### Calculated elastic constant C13, shear modulus and elastic constant C44 of crystals that contain gold

The following table gives elastic constant C13, shear modulus and elastic constant C44 for 10 crystals that contain gold. The values were obtained with PET-OMAD-S, as implemented in UPET 0.3.1.

| crystal | structure | C13 (GPa) | shear modulus (GPa) | C44 (GPa) |
|---|---|---|---|---|
| AuPd4 | R-3m | 143.4 | 37.1 | 34 |
| InAgAu4 | R3 | 117.4 | 22.0 | 29 |
| YAuO2 | P6_3/mmc | 96.1 | 53.0 | 38 |
| InAg3Au3Sn | P-6m2 | 94.8 | 20.2 | 25 |
| CuAuSn | I4/mmm | 85.3 | 29.9 | 30 |
| HfCdAu2Sn2 | R3m | 76.8 | 23.7 | 22 |
| CuAuPdSn2 | P3m1 | 75.2 | 18.2 | 14 |
| InAu | NiAs type | 68.3 | 16.1 | 31 |
| TlAu3IN | P3m1 | 14.3 | 6.6 | 7 |
| RbAuTe | P6_3/mmc | 11.8 | 15.8 | 11 |

The elastic constant C13 and the shear modulus tend to rise together: a higher elastic constant C13 usually comes with a higher shear modulus. InAgAu4 and CuAuSn run against this tendency. The elastic constant C13 is 117.4 GPa for InAgAu4 and 85.3 GPa for CuAuSn, but the shear modulus of InAgAu4, 22.0 GPa, is lower than that of CuAuSn, 29.9 GPa. A similar elastic constant C13 does not imply a similar shear modulus: YAuO2 and InAg3Au3Sn have 96.1 GPa and 94.8 GPa in the first, but 53.0 GPa and 20.2 GPa in the second. The highest shear modulus belongs to YAuO2 (53.0 GPa). The lowest belongs to TlAu3IN (6.6 GPa).